Calculations with revPBE in SIESTA were carried out for 6 films with (001) faces. The table gives the resulting ionisation energy and minimum direct gap. The atomic positions and cell parameters were fixed at the result of a preceding relaxation with PBEsol.

```
crystal,crystal structure,film,ionisation energy (eV),minimum direct gap (eV)
YScInN3(001),–,"10 Å, Y at the surface",2.34,0.70
Sc2InN3(001),–,"10 Å, Sc at the surface",3.32,0.80
SnO2(001),rutile,8.0 Å,6.02,0.50
MgSiO3(001),C2/m,5.5 Å,6.21,2.95
TiGe2O6(001),C2,5.8 Å,7.07,2.45
SiGeO4(001),P-42_1m,5.6 Å,7.83,3.06
```

In general, the minimum direct gap is larger where the ionisation energy is higher, with some exceptions. The tendency does not hold for SnO2(001) and YScInN3(001): with 6.02 eV the ionisation energy of SnO2(001) is higher than the 2.34 eV of YScInN3(001), while the minimum direct gap of SnO2(001), 0.50 eV, is smaller than that of YScInN3(001), 0.70 eV. No crystal in the table exceeds the minimum direct gap of SiGeO4(001), which is 3.06 eV, and none falls below that of SnO2(001), which is 0.50 eV.